Table of transverse speed of sound, longitudinal speed of sound, elastic constant C44 and volume per atom for crystals of space group P3m1

This table gives calculated values of the transverse speed of sound, longitudinal speed of sound, elastic constant C44 and volume per atom for 12 crystals of space group P3m1. All values come from MACE-MPA-0 calculations run in MACE.

| crystal | transverse speed of sound (km/s) | longitudinal speed of sound (km/s) | C44 (GPa) | volume per atom (Å³) |
|---|---|---|---|---|
| Ti3Al2Mo3C4 | 4.5 | 7.780 | 125 | 12.331 |
| NiCuIr | 2.6 | 5.050 | 78 | 12.678 |
| FeNi2Pt | 2.5 | 4.935 | 60 | 12.794 |
| Co5Pd3SiGe3 | 1.7 | 4.622 | 40 | 13.129 |
| Al3PN2 | 4.8 | 8.928 | 62 | 13.546 |
| AlIn2P2N | 2.8 | 5.350 | 26 | 20.784 |
| GePb3C2 | 1.4 | 2.932 | 14 | 22.650 |
| Ge3Sn2C | 2.0 | 4.023 | 21 | 22.677 |
| EuAl2GaAs | 1.6 | 3.607 | 13 | 22.867 |
| Al2Ga4As5P | 2.8 | 5.295 | 29 | 23.160 |
| ZnCdHgS3 | 1.8 | 3.814 | 15 | 24.471 |
| AlGa5BiAs5 | 2.2 | 4.154 | 22 | 25.039 |

Of all crystals in the table, Al3PN2 has the highest longitudinal speed of sound (8.928 km/s), and GePb3C2 has the lowest longitudinal speed of sound (2.932 km/s). In most cases, the crystals whose transverse speed of sound is higher are also those whose longitudinal speed of sound is higher. Not every pair fits. Take Ge3Sn2C (transverse speed of sound 2.0 km/s, longitudinal speed of sound 4.023 km/s) and Co5Pd3SiGe3 (transverse speed of sound 1.7 km/s, longitudinal speed of sound 4.622 km/s): Ge3Sn2C has the higher transverse speed of sound, yet its longitudinal speed of sound is lower. The 3 crystals that contain phosphorus have a mean longitudinal speed of sound of 6.524 km/s, the others one of 4.546 km/s.